**Point defects in crystals that contain cobalt: maximum shift of a host atom, defect formation energy and outward shift of the neighbours**

The data set covers 10 point defects in crystals that contain cobalt. For each of them the table gives the maximum shift of a host atom, defect formation energy and outward shift of the neighbours, calculated with MACE-MPA-0 in MACE 0.3.16.

```
crystal      crystal structure                                                                   defect  max. shift of a host atom (Å)  defect formation energy (eV)  mean outward shift of neighbours (Å)
Al3CoCu2                P4/mmm                                             Cu vacancy, cell of 23 atoms                          0.080                         0.423                                   0.0
Ga5Fe3Co8                 R-3m                        Ga-on-Fe antisite (site 1 of 2), cell of 48 atoms                          0.024                        -0.062                                   0.0
CoNi3               Cu3Au type                                             Ni vacancy, cell of 31 atoms                          0.026                         1.691                                   0.0
Ti3Co3Si2Ge              P-62m                                      Ti-on-Si antisite, cell of 27 atoms                          0.151                         2.762                                   0.1
CoAuSi4                   C2/m  Au vacancy, −0.8% biaxial strain in the (10-10) plane, cell of 23 atoms                          1.379                         0.573                                  -0.2
Al2Co                CdI2 type                                             Co vacancy, cell of 26 atoms                          0.097                         0.576                                  -0.1
Ti4Co7Ge6                Im-3m                        Ge-on-Co antisite (6-fold site), cell of 34 atoms                          0.105                         3.681                                   0.1
Al5Co2                P6_3/mmc              Co-on-Al antisite (next to 8 Al and 4 Co), cell of 28 atoms                          0.170                        -0.181                                  -0.1
Al4Co3Ir                P4/mmm                        Al-on-Co antisite (site 3 of 3), cell of 32 atoms                          0.118                         1.794                                   0.1
Fe5CoNi2Pd2               P2/m                                      Fe-on-Ni antisite, cell of 30 atoms                          0.030                         0.317                                   0.0
```

Knowing the defect formation energy of a crystal in this table tells little about its maximum shift of a host atom. I find the largest maximum shift of a host atom for the Au vacancy in CoAuSi4 (1.379 Å) and the smallest maximum shift of a host atom for the Ga-on-Fe antisite in Ga5Fe3Co8 (0.024 Å).